Calculated values of the volume per atom, band gap and static permittivity follow for 7 crystals with the zinc-blende structure. The method is AM05, and the program is VASP 6.6.1. As a rule, AM05 underestimates band gaps relative to measurement.

<table>
<tr><th>crystal</th><th>volume per atom (Å³)</th><th>band gap (eV)</th><th>static relative permittivity</th></tr>
<tr><td>BeO</td><td>6.903</td><td>6.7</td><td>7.07</td></tr>
<tr><td>BN</td><td>5.858</td><td>4.3</td><td>6.86</td></tr>
<tr><td>MgS</td><td>22.750</td><td>3.4</td><td>6.66</td></tr>
<tr><td>BeS</td><td>14.254</td><td>3.0</td><td>7.26</td></tr>
<tr><td>SiC</td><td>10.331</td><td>1.2</td><td>10.37</td></tr>
<tr><td>BAs</td><td>13.612</td><td>1.1</td><td>9.91</td></tr>
<tr><td>BSb</td><td>17.906</td><td>0.7</td><td>11.88</td></tr>
</table>

A larger band gap generally goes with a lower static permittivity. Compare BeO with MgS: the band gap is 6.7 eV and 3.4 eV, so BeO has the larger band gap. The static permittivity of BeO (7.07) is nevertheless higher than that of MgS (6.66). In the table, BSb has the highest static permittivity, at 11.88, and MgS has the lowest static permittivity, at 6.66.